### Calculated values of surface energy and mean nearest-neighbour distance for films that contain yttrium

In the following table you will find 11 films that contain yttrium together with their surface energy and mean nearest-neighbour distance. All of these numbers were calculated with SevenNet-0 in SevenNet 0.13.0.

| crystal | crystal structure | film | surface energy (J/m²) | mean nearest-neighbour distance (Å) |
|---|---|---|---|---|
| YSb(001) | rock salt | 6.1 Å | 0.49 | 3.0701 |
| YAuGe(11-20) | P6_3mc | 6.7 Å | 0.93 | 2.7552 |
| YO(001) | rock salt | 12.1 Å | 0.69 | 2.3498 |
| YFe2Si2(100) | I4/mmm | 3.9 Å | 1.78 | 2.3053 |
| LaYO3(010) | C2/m | 3.8 Å | 0.86 | 2.2048 |
| YScAlN3(11-20) | P3m1 | 6.4 Å | 1.49 | 2.0046 |
| YNbO4(001) | P2/c | 13.1 Å | 0.85 | 1.9749 |
| YTaO4(010) | P2/c | 10.8 Å | 0.63 | 1.9737 |
| La2YCu3O6(110) | C2/m | 10.8 Å | 0.62 | 1.9292 |
| YCrO4(001) | I4_1/a | 11.1 Å | 0.47 | 1.8183 |
| Y2Si2O7(110) | C2/m | 5.4 Å | 1.07 | 1.7451 |

The surface energy ranges from 0.47 J/m² for YCrO4(001) to 1.78 J/m² for YFe2Si2(100). There is no clear tendency linking the surface energies and the mean nearest-neighbour distances of these crystals. Averaged over the 7 crystals that contain oxygen, the surface energy is 0.74 J/m², compared with 1.17 J/m² for the remaining crystals.